**A table of minimum direct gap and effective electron mass for crystals of space group R3m**

We calculated the minimum direct gap and effective electron mass of 9 crystals of space group R3m with GLLB-SC, using GPAW 26.7.0, and collected the results in the table. The structures themselves were relaxed with rev-vdW-DF2, not with the method used for the values. The mean atomic mass column needs no calculation of the crystal. The formula fixes it.

| crystal | minimum direct gap (eV) | mean atomic mass (u) | electron mass (mₑ) |
|---|---|---|---|
| MgPbS2 | 3.1 | 73.91 | 0.61 |
| SiPbP2 | 1.6 | 74.31 | 0.36 |
| SrSnS3 | 1.0 | 60.50 | 0.27 |
| GeBiSbTe4 | 0.7 | 130.54 | 0.14 |
| Ge2TeS | 1.0 | 76.23 | 0.32 |
| SiSnP2 | 1.9 | 52.19 | 0.35 |
| MoSe2 | 1.9 | 84.63 | 0.61 |
| SrPbSbI | 2.2 | 135.87 | 0.34 |
| ZnSnTe2 | 0.9 | 109.82 | 0.33 |

Mean effective electron mass: 0.26 mₑ for the 3 crystals that contain tellurium, 0.42 mₑ for all others. There is a clear tendency in the table. Crystals whose minimum direct gap is larger usually have an effective electron mass that is larger. One pair that goes against it is SrPbSbI (minimum direct gap 2.2 eV, effective electron mass 0.34 mₑ) and SiPbP2 (minimum direct gap 1.6 eV, effective electron mass 0.36 mₑ). SrPbSbI has the larger minimum direct gap, yet its effective electron mass is smaller.